What follows is a table of band gap and mean nearest-neighbour distance for 11 sheets that contain magnesium, computed with r2SCAN in VASP.

```
crystal	band gap (eV)	mean nearest-neighbour distance (Å)
MgI2	4.273	2.93
CaMg2Cl6	6.222	2.53
CaMg4ZnCl12	5.585	2.50
Mg2Br3F	3.063	2.47
Mg3SiPb2Cl18	2.018	2.42
MgSi12	0.000	2.30
MgGeSn2O4	2.825	2.05
MgGe3O4	2.619	1.99
MgO	3.535	1.98
MgB12	0.000	1.74
MgC12	0.000	1.50
```

The mean nearest-neighbour distance is largest for MgI2 (2.93 Å) and smallest for MgC12 (1.50 Å). As a rough guide, the crystals whose band gap is larger are mostly also the ones whose mean nearest-neighbour distance is larger. An example that does not fit is MgO, whose band gap of 3.535 eV is larger than the 2.018 eV of Mg3SiPb2Cl18, while its mean nearest-neighbour distance, at 1.98 Å, is smaller than the 2.42 Å of Mg3SiPb2Cl18.